## Overview of the band gap, lattice parameter a and formation energy of crystals of space group I-42d

For 8 crystals of space group I-42d, I calculated the band gap, lattice parameter a and formation energy with LDA as implemented in the unnamed code. The results are collected in the following table. I derived the mean atomic mass from the chemical formula, not from the calculations.

| crystal | band gap (eV) | a (Å) | formation energy (eV/atom) | mean atomic mass (u) |
|---|---|---|---|---|
| MgCdO2 | 1.2 | 4.77 | -2.04 | 42 |
| MgCdTe2 | 1.5 | 6.38 | -0.60 | 98 |
| MgSiAs2 | 1.1 | 5.87 | -0.31 | 51 |
| MgCdSe2 | 1.5 | 5.93 | -0.89 | 74 |
| MgGeAs2 | 0.7 | 5.91 | -0.24 | 62 |
| SiS2 | 2.6 | 5.37 | -0.75 | 31 |
| AlAgTe2 | 1.1 | 6.21 | -0.30 | 98 |
| MgCdS2 | 2.1 | 5.66 | -1.10 | 50 |

As a rule, though with some exceptions, I find a larger lattice parameter a for crystals whose mean atomic mass is higher. The tendency does not hold for MgCdO2 and SiS2. The mean atomic mass of MgCdO2 is higher (42 u, against 31 u for SiS2). Its lattice parameter a is smaller (4.77 Å, against 5.37 Å). MgCdTe2 has the largest lattice parameter a in the table, at 6.38 Å, while the smallest lattice parameter a, 4.77 Å, belongs to MgCdO2.